# Calculated mean nearest-neighbour distance and surface energy of films with (110) faces that contain nitrogen

For 18 films with (110) faces that contain nitrogen, the table gives the mean nearest-neighbour distance and surface energy. These are calculated values, obtained with MACE-MPA-0 in MACE.

| crystal | crystal structure | film | mean nearest-neighbour distance (Å) | surface energy (J/m²) |
|---|---|---|---|---|
| CeHfN2(110) | P4/mmm | 7.1 Å | 2.31 | 0.9 |
| MgHf2IN3(110) | P4/mmm | 9.0 Å | 2.29 | 0.6 |
| YInN2(110) | P4/mmm | 4.8 Å | 2.29 | 0.8 |
| ZrN(110) | rock salt | 11.3 Å | 2.24 | 2.4 |
| Y2Sc3N5(110) | I4/mmm | 4.7 Å | 2.16 | 0.9 |
| TaNb2CN2(110) | I4mm | 4.4 Å | 2.14 | 1.5 |
| InN(110) | zinc blende | 5.4 Å | 2.12 | 1.3 |
| ZrTi3N4(110) | P4/mmm | 6.5 Å | 2.09 | 1.3 |
| Ti2CN(110) | P4/mmm | 10.6 Å | 2.09 | 1.9 |
| HfTi2N3(110) | I4/mmm | 8.7 Å | 2.08 | 1.3 |
| Sc2AlGaN4(110) | P4/mmm | 6.5 Å | 2.08 | 0.9 |
| TiN(110) | rock salt | 6.0 Å | 2.02 | 2.6 |
| GaInN2(110) | I-42d | 6.8 Å | 1.96 | 1.4 |
| TaNO(110) | C2/m | 3.7 Å | 1.93 | 0.8 |
| GaN(110) | zinc blende | 7.9 Å | 1.91 | 1.5 |
| VN(110) | zinc blende | 13.8 Å | 1.86 | 1.1 |
| AlN(110) | zinc blende | 6.2 Å | 1.84 | 2.2 |
| LaNO4(110) | I4_1/amd | 5.0 Å | 1.57 | 0.5 |

Across the table, the mean nearest-neighbour distance does not follow the surface energy in any obvious way. Of all the crystals listed, CeHfN2(110) has the largest mean nearest-neighbour distance (2.31 Å) and LaNO4(110) the smallest (1.57 Å).